### Minimum direct gaps across crystals of three elements

This brief covers 10 crystals of three elements. The minimum direct gaps in the table come from my HSE06@PBE calculations in GPAW. The crystal structures were relaxed beforehand with PBE. The mean atomic mass is not a calculated result. It follows directly from the formula.

```
crystal	minimum direct gap (eV)	mean atomic mass (u)
Na3HF2 (C2/m)	5.385	18.00
TaAlO4 (Pbcn)	5.235	45.32
Al2InP3 (R3)	2.544	43.62
Hf5SiN8 (R-3m)	2.407	73.76
CdPbSe2 (R3m)	2.245	119.39
Al3InP4 (Amm2)	2.204	39.96
NaSrP (P-62m)	1.995	47.19
ZrHfS4 (P-4m2)	1.923	66.33
Sr4Sb2O (I4/mmm)	1.831	87.14
TlBiTe2 (R-3m)	0.723	167.14
```

The minimum direct gap is largest for Na3HF2 and smallest for TlBiTe2, at 5.385 eV and 0.723 eV respectively. As a rule, the mean atomic mass is lower where the minimum direct gap is larger, with some exceptions. I note an exception in CdPbSe2 and ZrHfS4. The minimum direct gap is 2.245 eV for CdPbSe2 and 1.923 eV for ZrHfS4, and the mean atomic mass is 119.39 u and 66.33 u, so the mean atomic mass of CdPbSe2 is higher. I note that CdPbSe2 and Al3InP4 are close in minimum direct gap, 2.245 eV versus 2.204 eV, yet far apart in mean atomic mass, 119.39 u versus 39.96 u.